**Calculated product of resistivity and mean free path, entropy at 298 K, longitudinal speed of sound and Drude plasma energy of crystals of space group Fm-3m**

We calculated the product of resistivity and mean free path, entropy at 298 K, longitudinal speed of sound and Drude plasma energy of 7 crystals of space group Fm-3m. The method was PBEsol. The calculations ran in VASP 6.6.1.

| crystal | resistivity × mean free path (×10⁻¹⁶ Ω m²) | entropy at 298 K (J/(K·mol of atoms)) | longitudinal speed of sound (km/s) | Drude plasma energy (eV) |
|---|---|---|---|---|
| Ta3W | 4.9 | 37.8 | 4.4 | 8.552 |
| Ta3V | 4.1 | 38.6 | 4.3 | 8.243 |
| V3W | 4.1 | 28.9 | 5.5 | 8.000 |
| WMo3 | 7.0 | 29.6 | 6.1 | 7.793 |
| W3Mo | 7.9 | 31.8 | 5.5 | 7.553 |
| TaMo3 | 7.4 | 29.4 | 5.8 | 7.402 |
| TaW3 | 8.7 | 32.8 | 5.0 | 7.298 |

- The highest longitudinal speed of sound in the table belongs to WMo3, at 6.1 km/s. The lowest belongs to Ta3V, at 4.3 km/s.
- As a rule, a higher entropy at 298 K goes with a lower longitudinal speed of sound in this table.
- An exception is WMo3. Its entropy at 298 K of 29.6 J/(K·mol of atoms) is higher than the 28.9 J/(K·mol of atoms) of V3W. Its longitudinal speed of sound of 6.1 km/s is higher than the 5.5 km/s of V3W.
- 3 crystals in the table contain molybdenum. Their mean longitudinal speed of sound is 5.8 km/s. The mean for the others is 4.8 km/s.